Calculations with PET-OMat-S in UPET provided the Poisson's ratio, longitudinal speed of sound, shear modulus and Debye temperature of 17 crystals of space group Cmmm, which are summarized in the table below.

| crystal | Poisson's ratio | longitudinal speed of sound (km/s) | shear modulus (GPa) | elastic Debye temperature (K) |
|---|---|---|---|---|
| Mg3FeB8 | 0.17 | 10.2 | 137.21 | 1012.86 |
| YSc8AlN10 | 0.20 | 9.3 | 144.88 | 832.70 |
| YAl3N4 | 0.23 | 9.1 | 134.29 | 820.43 |
| Sc3GaN4 | 0.24 | 8.5 | 119.22 | 732.90 |
| ThFeB4 | 0.20 | 7.0 | 163.89 | 649.36 |
| MoTe2O9 | 0.21 | 7.7 | 100.96 | 627.26 |
| ZrHf2VO8 | 0.29 | 6.9 | 97.75 | 535.10 |
| ZrHf3N4 | 0.27 | 6.0 | 134.61 | 487.14 |
| Ca2NiH4 | 0.23 | 5.4 | 27.34 | 451.50 |
| CoNi4PdSi12 | 0.37 | 6.4 | 41.31 | 404.58 |
| Al4Ni3Pt | 0.34 | 5.6 | 58.58 | 392.00 |
| MgCdF4 | 0.34 | 5.4 | 30.17 | 370.20 |
| Ti6Co2NiW3 | 0.35 | 5.1 | 56.55 | 332.53 |
| Al6Ni2CuPt3 | 0.37 | 4.9 | 45.20 | 308.09 |
| Al3Ga | 0.39 | 4.8 | 15.53 | 268.47 |
| Al2In2SbAs2P | 0.36 | 4.1 | 20.16 | 228.39 |
| Fe9Pt2Ge | 0.41 | 4.1 | 25.79 | 226.64 |

- Averaged over the 4 crystals that contain nitrogen, the longitudinal speed of sound is 8.2 km/s. For the remaining crystals the average is 6.0 km/s.
- The Debye temperature and the longitudinal speed of sound tend to rise together: a higher Debye temperature usually comes with a higher longitudinal speed of sound.
- An exception is found in Ca2NiH4 and Al4Ni3Pt. The Debye temperature is 451.50 K for Ca2NiH4 and 392.00 K for Al4Ni3Pt, so Ca2NiH4 has the higher Debye temperature, while its longitudinal speed of sound, 5.4 km/s, is lower than that of Al4Ni3Pt, 5.6 km/s.